**Refractive index and volume per atom of crystals of space group Pm-3m**

We ran PBE calculations in VASP 6.6.1 for 8 crystals of space group Pm-3m. The table shows the resulting refractive index and volume per atom.

```
crystal,long-wavelength refractive index,volume per atom (Å³)
Li8SO3,1.82,10.0
CaMg3F8,1.47,11.3
Mg3PbF8,1.58,12.3
Ce3HfO8,2.72,12.9
Ba3PbF8,1.60,19.6
Rb3NaH4,1.72,24.8
K3TlCl4,1.67,33.1
Cs3KCl4,1.53,41.9
```

The volume per atom is largest for Cs3KCl4 (41.9 Å³) and smallest for Li8SO3 (10.0 Å³). In this table, refractive index and volume per atom show no clear relation. Take the 3 crystals that contain fluorine. On average, their volume per atom is 14.4 Å³. The other crystals average 24.5 Å³.